### Table of distance to the site's neighbours and change in volume per atom for point defects in crystals that contain germanium

The table lists the distance to the site's neighbours and change in volume per atom of 11 point defects in crystals that contain germanium, as calculated with rVV10 in the unnamed code.

| crystal | crystal structure | defect | mean distance to neighbours (Å) | change in volume (%) |
|---|---|---|---|---|
| GeSn6C5 | P3m1 | N-doped, cell of 36 atoms | 2.27 | 0.435 |
| GeS2 | Ibam | In-doped, −2.4% biaxial strain in the (001) plane, cell of 36 atoms | 2.52 | 1.491 |
| GeSnSeS | Pm | Ga-doped, cell of 32 atoms | 2.55 | -0.370 |
| Sc2GeSb2Te7 | P3m1 | As-doped, cell of 36 atoms | 2.68 | -1.794 |
| MgGe2Br6 | P-3m1 | Sb-doped, cell of 36 atoms | 2.96 | 1.565 |
| GeS | Pnma | I-doped, cell of 32 atoms | 3.01 | 2.587 |
| GeSb4Te7 | P-3m1 | Si-doped, cell of 48 atoms | 3.06 | -1.206 |
| Sc2Ge2Te5 | P-3m1 | Ga-doped, cell of 36 atoms | 3.06 | -0.217 |
| Ge8Te3Se3S2 | Pm | 12.5% Bi | 3.08 | 1.850 |
| GeSnTe2 | Pmn2_1 | 25% Bi | 3.09 | -0.898 |
| GeBi2Sb2Te7 | P3m1 | In-doped, cell of 36 atoms | 3.12 | -0.206 |

The change in volume per atom ranges from -1.794 % for As-doped Sc2GeSb2Te7 to 2.587 % for I-doped GeS. No systematic connection between the distance to the site's neighbours and the change in volume per atom can be made out from the values listed. The 3 crystals that contain antimony have a mean change in volume per atom of -1.069 %, the others one of 0.805 %.